Calculated density of states near the Fermi level and distance to the site's neighbours for nitrogen-doped crystals

For 13 nitrogen-doped crystals, the table gives the density of states near the Fermi level and distance to the site's neighbours as calculated with PBEsol using VASP.

\begin{tabular}{lrrrr}
\hline
crystal & crystal structure & defect & DOS within 0.4 eV of the Fermi level (states/eV per atom) & mean distance to neighbours (Å) \\
\hline
TiC & rock salt & N-doped, cell of 32 atoms & 0.17 & 2.141 \\
InCu3O2 & R-3m & N-doped, cell of 24 atoms & 0.18 & 1.816 \\
Hf4BC3 & Pm-3m & N-doped, cell of 32 atoms & 0.21 & 2.277 \\
HfTaB2 & P4/mmm & N-doped, cell of 32 atoms & 0.31 & 2.276 \\
ZrNb3C4 & R-3m & N-doped, cell of 32 atoms & 0.31 & 2.270 \\
TaNbC2 & R-3m & N-doped, cell of 28 atoms & 0.33 & 2.271 \\
Ti4AlGaC2 & P-6m2 & N-doped, cell of 32 atoms & 0.38 & 2.074 \\
Si7Ge & R-3m & N-doped, +0.8\% biaxial strain in the (0001) plane, cell of 32 atoms & 0.44 & 2.235 \\
Rh3Pb2S2 & R-3m & N-doped, cell of 28 atoms & 0.47 & 2.008 \\
FeCo3S8 & R-3 & N-doped, cell of 24 atoms & 0.48 & 2.068 \\
ScS & rock salt & N-doped, cell of 32 atoms & 0.49 & 2.292 \\
W2C & P-31m & N-doped, cell of 27 atoms & 0.56 & 2.115 \\
OsO2 & P4\_2/mnm & N-doped, cell of 24 atoms & 0.57 & 1.939 \\
\hline
\end{tabular}

The density of states near the Fermi level and the distance to the site's neighbours vary here without a clear connection.